The values in the following table are density and band gap for 14 crystals of space group Imm2, all computed with r2SCAN in VASP 6.6.1.

```json
[
  {"crystal": "CdTe", "density (g/cm³)": 5.654, "band gap (eV)": 1.1},
  {"crystal": "YAl3N4", "density (g/cm³)": 4.035, "band gap (eV)": 2.4},
  {"crystal": "NbTe", "density (g/cm³)": 5.680, "band gap (eV)": 0.0},
  {"crystal": "CuSb", "density (g/cm³)": 6.308, "band gap (eV)": 0.0},
  {"crystal": "Al3Sb2P", "density (g/cm³)": 3.764, "band gap (eV)": 1.2},
  {"crystal": "RuTe", "density (g/cm³)": 7.583, "band gap (eV)": 0.0},
  {"crystal": "ScAl3N4", "density (g/cm³)": 3.542, "band gap (eV)": 3.1},
  {"crystal": "Al2InN3", "density (g/cm³)": 4.900, "band gap (eV)": 2.2},
  {"crystal": "GaP", "density (g/cm³)": 4.122, "band gap (eV)": 1.9},
  {"crystal": "Al2GaSb3", "density (g/cm³)": 4.623, "band gap (eV)": 1.1},
  {"crystal": "TiO2", "density (g/cm³)": 3.878, "band gap (eV)": 2.4},
  {"crystal": "MgS", "density (g/cm³)": 2.069, "band gap (eV)": 4.1},
  {"crystal": "Ga3AsP2", "density (g/cm³)": 4.552, "band gap (eV)": 1.7},
  {"crystal": "CeO2", "density (g/cm³)": 7.112, "band gap (eV)": 2.1}
]
```

The highest density in the table belongs to RuTe (7.583 g/cm³), the lowest to MgS (2.069 g/cm³). There is a tendency for the density to go down as the band gap goes up, with some exceptions.

CeO2 and Al2GaSb3 go against this tendency. CeO2 has the larger band gap (2.1 eV against 1.1 eV), yet its density is higher (7.112 g/cm³ against 4.623 g/cm³). The mean density is 6.306 g/cm³ for the 3 crystals that contain tellurium and 4.446 g/cm³ for the rest.